## Computed lattice parameter a and elastic constant C11 for crystals with the Heusler structure that contain tin

Using UPET 0.3.1, I obtained the lattice parameter a and elastic constant C11 of 12 crystals with the Heusler structure that contain tin at the PET-OMAD-S level. These calculated values are listed in the table.

```
crystal  a (Å)  C11 (GPa)
ScInSn2   7.33          7
MgInSn2   7.35         33
YAg2Sn    6.91         78
LiNi2Sn   5.92        113
YCu2Sn    6.54        126
YPd2Sn    6.69        143
LuPd2Sn   6.62        143
YPt2Sn    6.73        144
ScPd2Sn   6.49        148
MgNi2Sn   6.09        150
Ni2AgSn   6.08        160
LuNi2Sn   6.32        172
```

The lattice parameter a and the elastic constant C11 broadly run against each other in this table. A larger lattice parameter a usually comes with a lower elastic constant C11. An exception is YPt2Sn: its lattice parameter a of 6.73 Å is larger than that of LiNi2Sn (5.92 Å), but its elastic constant C11 is higher, 144 GPa compared with 113 GPa.

At 172 GPa, the elastic constant C11 of LuNi2Sn is the highest in the table. The lowest elastic constant C11, 7 GPa, belongs to ScInSn2. I find a mean elastic constant C11 of 149 GPa for the 4 crystals that contain nickel, and of 103 GPa for the rest.